### Calculated Fermi velocity, formation energy and mean nearest-neighbour distance for crystals that contain indium

For 16 crystals that contain indium, the table reports the Fermi velocity, formation energy and mean nearest-neighbour distance. These are calculated values: the unnamed code was used with PBE throughout.

| crystal | mean Fermi velocity (×10⁵ m/s) | formation energy (eV/atom) | mean nearest-neighbour distance (Å) |
|---|---|---|---|
| TmLuIn2 (Heusler) | 1.52 | -0.4228 | 3.246 |
| InCuO2 (R3m) | 1.84 | -0.8557 | 2.077 |
| InCuO2 (P3m1) | 1.88 | -0.8347 | 2.086 |
| LuYIn2 (Heusler) | 4.37 | -0.4376 | 3.233 |
| MnInNi2 (Heusler) | 4.61 | -0.0870 | 2.624 |
| InCuO2 (P4mm) | 4.82 | -0.6783 | 2.074 |
| GaInP2 (C2/m) | 6.53 | 0.0029 | 2.631 |
| In2NiAg (F-43m) | 6.93 | 0.2017 | 2.898 |
| InBi (NiAs type) | 7.68 | 0.0826 | 3.178 |
| NaSrIn2 (Heusler) | 7.93 | -0.2509 | 3.413 |
| Li2InPt (F-43m) | 8.59 | -0.5729 | 2.764 |
| InBi (R-3m) | 10.71 | 0.0698 | 3.484 |
| InBi (CsCl type) | 10.96 | 0.0651 | 3.380 |
| InSb (Immm) | 11.56 | 0.0069 | 3.065 |
| ZnIn2Ag (Heusler) | 13.88 | 0.0938 | 3.057 |
| AlIn (CsCl type) | 14.07 | 0.2039 | 3.082 |

Of all crystals in the table, AlIn has the highest Fermi velocity (14.07 ×10⁵ m/s) and TmLuIn2 the lowest (1.52 ×10⁵ m/s). Looking at the formation energy and the Fermi velocity side by side, the two tend to rise together. In2NiAg and InSb go against this tendency. The formation energy of In2NiAg (0.2017 eV/atom) is higher than that of InSb (0.0069 eV/atom), yet its Fermi velocity (6.93 ×10⁵ m/s) is lower than the Fermi velocity of InSb (11.56 ×10⁵ m/s). In2NiAg and AlIn are a useful pair to compare. Their formation energy is nearly equal, 0.2017 eV/atom and 0.2039 eV/atom, while the Fermi velocity differs clearly, 6.93 ×10⁵ m/s and 14.07 ×10⁵ m/s.